### Results for crystals that contain gallium: volume per atom and formation energy

Listed in the table are the volume per atom and formation energy of 12 crystals that contain gallium, computed with r2SCAN using the GPAW code.

| crystal | volume per atom (Å³) | formation energy (eV/atom) |
|---|---|---|
| Ga5GePb2 (P3m1) | 25.10 | 0.11 |
| Ga3In2Sb5 (Imm2) | 31.06 | -0.24 |
| Ga4In2SbAs5 (P3m1) | 25.69 | -0.34 |
| GaIn3Te2S2 (F222) | 28.75 | -0.39 |
| Al3GaSb2As2 (Amm2) | 25.96 | -0.39 |
| GaAs (wurtzite) | 22.89 | -0.45 |
| GaInSe3 (P6_3/mmc) | 24.87 | -0.51 |
| AlGa2As3 (P3m1) | 22.91 | -0.52 |
| SrGa2 (P6/mmm) | 25.86 | -0.59 |
| Ga3TlS4 (I422) | 22.67 | -0.65 |
| YGa5N6 (P3m1) | 12.63 | -0.69 |
| AlGa5N6 (P3m1) | 11.49 | -0.78 |

If you sort the table by formation energy, you will find that a higher formation energy generally means a larger volume per atom. One exception is worth pointing out: Ga5GePb2 has a higher formation energy than GaIn3Te2S2 (0.11 eV/atom against -0.39 eV/atom), but its volume per atom is smaller, 25.10 Å³ compared with 28.75 Å³. At one end of the range is Ga5GePb2, whose formation energy is highest in the table at 0.11 eV/atom, and at the other end is AlGa5N6, whose formation energy is lowest, at -0.78 eV/atom. Not every crystal in this list is necessarily one that can be made. Calculations of this kind cannot settle that question, and some of the crystals exist only on paper.